**Calculated band gap and maximum atomic spin moment for crystals that contain gadolinium**

This table collects calculated band gap and maximum atomic spin moment for 13 crystals that contain gadolinium. The calculations used HSE06 and were carried out in the unnamed plane-wave code. The calculations use geometries relaxed earlier with PBEsol.

```
crystal,structure,band gap (eV),max. spin moment of an atom (μB)
GdNiSb,half-Heusler,0.3,7.04
CeGdCuO4,Cmcm,0.0,6.87
Gd2O3,R-3c,5.4,6.86
GdY3Al4O12,Pm,7.3,6.93
La3Gd3Ga2O10,Fmm2,1.4,6.86
GdYCuO4,Cmcm,0.0,6.85
GdNbO4,I4_1/a,5.5,6.95
GdLu4Y3O12,Pm,6.1,6.92
Gd2Ti2O7,Fd-3m,4.4,6.83
Gd2SeO2,P-3m1,3.1,6.87
GdY3Ga4O12,Pm,5.8,6.93
Gd2CuO4,I4/mmm,0.0,6.92
Gd2I2NCl,P-4m2,1.0,6.98
```

In this set, the band gap does not follow the maximum atomic spin moment in any clear way.